**Calculated densities of crystals of three elements**

For 7 crystals of three elements, the table gives the densities obtained from PBE calculations in the unnamed code. From the formula alone follows the mean atomic mass, which is therefore not a calculated quantity.

```
crystal  structure  mean atomic mass (u)  density (g/cm³)
Na3SF       P4/mbm                  24.0            2.223
K3AlO2        R-3m                  29.4            1.641
ZrInS3      P4/mmm                  60.4            3.812
MgCd5S6      P-3m1                  64.9            5.305
La3YO2        R-3m                  89.6            5.428
Ag3SnSe      Pm-3m                 104.3            6.615
KTe6Br      P6/mmm                 110.6            5.924
```

The density and the mean atomic mass tend to rise together: crystals with a higher density mostly show a higher mean atomic mass. The tendency does not hold for Na3SF and K3AlO2. Of the two, Na3SF has the higher density (2.223 g/cm³ against 1.641 g/cm³), while its mean atomic mass is lower: 24.0 u against 29.4 u. The lower density of K3AlO2 comes from its volume per atom of 29.72 Å³, compared with 17.93 Å³ for Na3SF. This outweighs the greater mass of its atoms. Of all entries, Ag3SnSe shows the highest density and K3AlO2 the lowest, with 6.615 g/cm³ and 1.641 g/cm³ respectively. Densities here may be slightly too low, since PBE usually gives volumes slightly larger than measured.